We report here the formation energy and band gap of 10 crystals of space group Fm-3m that contain oxygen, each calculated with PBEsol in Quantum ESPRESSO.

```
crystal    formation energy (eV/atom)  band gap (eV)
CsRbSb2O6                      −1.389          0.000
Sr6SnPbO2                      −1.562          0.000
TaNbAg2O6                      −1.931          1.642
ReWO6                          −1.953          0.000
BaSrMo2O6                      −2.515          0.000
Ba2TiSnO6                      −2.772          2.957
SrTi2SnO6                      −2.789          1.431
SrTi2PbO6                      −2.831          1.945
Ba2TaAlO6                      −3.120          3.655
SrCaZr2O6                      −3.259          3.307
```

The formation energy ranges from −3.259 eV/atom for SrCaZr2O6 to −1.389 eV/atom for CsRbSb2O6. There is a clear tendency for the formation energy to be lower in crystals whose band gap is larger. Exceptions do occur. TaNbAg2O6 has a larger band gap than BaSrMo2O6 (1.642 eV against 0.000 eV), yet its formation energy is higher (−1.931 eV/atom against −2.515 eV/atom).